The table below lists the densities of states near the Fermi level of 13 crystals of three elements, calculated with PBEsol in FLEUR MaX-R8.1. The atomic positions and cell shapes had already been relaxed with LDA, not with the method used for these calculations. Mean atomic masses were not computed in this study but derived from the formulas.

| crystal | structure | DOS within 0.2 eV of the Fermi level (states/eV per atom) | mean atomic mass (u) |
|---|---|---|---|
| FeNi2Pt | Pmmm | 1.047 | 92 |
| CsZn2Al2 | I4/mmm | 0.606 | 64 |
| ZnCuO2 | P-4m2 | 0.593 | 40 |
| Ru2AsS | Pmm2 | 0.501 | 77 |
| Na2MgZn | P6_3/mmc | 0.492 | 34 |
| KZn2Al2 | I4/mmm | 0.459 | 45 |
| Ni3PtSi4 | R3 | 0.372 | 60 |
| Co2NiSn6 | P-3m1 | 0.365 | 99 |
| InAuSn | Cm | 0.323 | 144 |
| Cu3Ag3Pb2 | Pmm2 | 0.276 | 116 |
| Co2NiSi6 | P-3m1 | 0.220 | 38 |
| Nb2AsP | Imm2 | 0.168 | 73 |
| CaZn2Sb2 | P-3m1 | 0.049 | 83 |

The density of states near the Fermi level and the mean atomic mass appear to vary independently here. The density of states near the Fermi level ranges from 0.049 states/eV per atom for CaZn2Sb2 to 1.047 states/eV per atom for FeNi2Pt.